This table covers 8 crystals of space group R3m that contain tellurium. Its columns show the lattice parameter a, minimum optical phonon frequency and band gap. Each value is the result of a calculation with rev-vdW-DF2, done in CP2K.

| crystal | a (Å) | min. optical phonon at Γ (cm⁻¹) | band gap (eV) |
|---|---|---|---|
| LiInTe2 | 4.5724 | 27 | 0.000 |
| Sb2Te2S | 4.2592 | 47 | 0.191 |
| Hg2TeS | 4.4647 | 10 | 0.000 |
| Al2TeSe | 3.9529 | 56 | 1.022 |
| GeSnTeSe | 4.2728 | 63 | 0.403 |
| LiAlTe2 | 4.3820 | 40 | 0.265 |
| GaGe2SbTe5 | 4.2167 | 19 | 0.000 |
| SnBiSbTe4 | 4.4612 | 33 | 0.266 |

Crystals with a higher minimum optical phonon frequency mostly have a larger band gap as well. The rule is not strict, though. Not every crystal fits. Sb2Te2S has a higher minimum optical phonon frequency than SnBiSbTe4, 47 cm⁻¹ against 33 cm⁻¹. Yet its band gap is smaller, 0.191 eV against 0.266 eV.